The table below collects the densities of states near the Fermi level for 15 crystals of space group Pnma, computed with r2SCAN in VASP 6.6.1. Unlike the other columns, the mean atomic mass follows from the formula alone.

```
crystal  DOS within 0.2 eV of the Fermi level (states/eV per atom)  mean atomic mass (u)
PdSn                                                         0.226                   113
PdGe                                                         0.231                    90
PdSi                                                         0.233                    67
SrSi                                                         0.238                    58
AlPd                                                         0.250                    67
TiSi                                                         0.274                    38
PdB                                                          0.330                    59
GaCd                                                         0.335                    91
WP                                                           0.367                   107
MoP                                                          0.464                    63
GaIr                                                         0.466                   131
MoAs                                                         0.539                    85
CoAs                                                         0.606                    67
RuSi                                                         0.652                    65
CoC                                                          0.667                    35
```

There is no obvious connection in this table between the density of states near the Fermi level of a crystal and its mean atomic mass. Here's one grouping: 5 crystals that contain palladium, with a mean density of states near the Fermi level of 0.254 states/eV per atom, and the others, with a mean of 0.461 states/eV per atom.